Below are 11 crystals of space group P3m1 that contain oxygen. The columns give their mean nearest-neighbour distance and maximum atomic spin moment. These values come from PBE calculations in VASP.

| crystal | mean nearest-neighbour distance (Å) | max. spin moment of an atom (μB) |
|---|---|---|
| MgCd2Cu3O6 | 2.033 | 0.18 |
| Zn5CuO6 | 1.992 | 0.30 |
| CdCu3O4 | 1.989 | 0.35 |
| Zn2Cd3CuO6 | 2.061 | 0.48 |
| LaTiBi2O6 | 2.264 | 0.79 |
| LaLu2TiO6 | 2.206 | 0.87 |
| ZnCoO2 | 1.987 | 2.52 |
| MgCo7O8 | 1.967 | 2.55 |
| FeNiO2 | 2.118 | 3.65 |
| MnZn3Cd2O6 | 2.037 | 4.29 |
| MnZn2CdO4 | 2.033 | 4.29 |

The maximum atomic spin moment and the mean nearest-neighbour distance seem unrelated in this set. The mean nearest-neighbour distance ranges from 1.967 Å to 2.264 Å. The low end is MgCo7O8. The high end is LaTiBi2O6.